None of the values below were measured. The maximum atomic spin moment and defect formation energy of these 6 silicon vacancies in crystals that contain oxygen were calculated with PBEsol in SIESTA 5.4.2.

| crystal | crystal structure | defect | max. spin moment of an atom (μB) | defect formation energy (eV) |
|---|---|---|---|---|
| ZrSiO4 | F-43m | Si vacancy, cell of 23 atoms | 0.53 | 14.72 |
| SnSiO4 | Cmmm | Si vacancy, +0.8% biaxial strain in the (001) plane, cell of 23 atoms | 0.59 | 12.95 |
| HfSiO4 | I4_1/a | Si vacancy, cell of 23 atoms | 0.72 | 13.87 |
| ZrHfSi2O8 | I-4m2 | Si vacancy (site 1 of 2), cell of 35 atoms | 0.81 | 14.84 |
| SiO2 | P4_12_12 | Si vacancy, cell of 23 atoms | 0.91 | 7.06 |
| SiGeO4 | P2_1 | Si vacancy, cell of 23 atoms | 0.97 | 14.65 |

Looking at defect formation energy alone, the Si vacancy in ZrHfSi2O8 leads with 14.84 eV, and the Si vacancy in SiO2 trails with 7.06 eV. No clear pattern links maximum atomic spin moment and defect formation energy among these crystals.

In these figures, the defects carry no charge, and atoms are exchanged with the pure elements.